Using GPAW at the GLLB-SC level, we calculated the band gaps of 9 crystals with the wurtzite structure. The table summarizes the results. Prior relaxation of the structures used LDA. Unlike the other columns, the mean atomic mass comes directly from the formula, not from the calculations.

```
crystal,band gap (eV),mean atomic mass (u)
GaAs,1.16,72.32
SnC,1.62,65.36
ZnO,2.39,40.69
AlP,3.27,28.98
GaN,3.44,41.87
SiC,3.79,20.05
ZnS,4.07,48.72
AlN,6.80,20.49
BN,7.65,12.41
```

- The largest band gap belongs to BN (7.65 eV), the smallest to GaAs (1.16 eV).
- In most cases, the band gap is smaller where the mean atomic mass is higher.
- ZnS departs from this trend: its mean atomic mass of 48.72 u exceeds the 28.98 u of AlP, yet its band gap of 4.07 eV is larger than the 3.27 eV of AlP.
- Going down the group for the varied element, the band gap decreases at every step (BN 7.65 eV, AlN 6.80 eV, GaN 3.44 eV).
- Averaged over the 3 crystals that contain nitrogen, the band gap is 5.96 eV. The remaining crystals average 2.72 eV.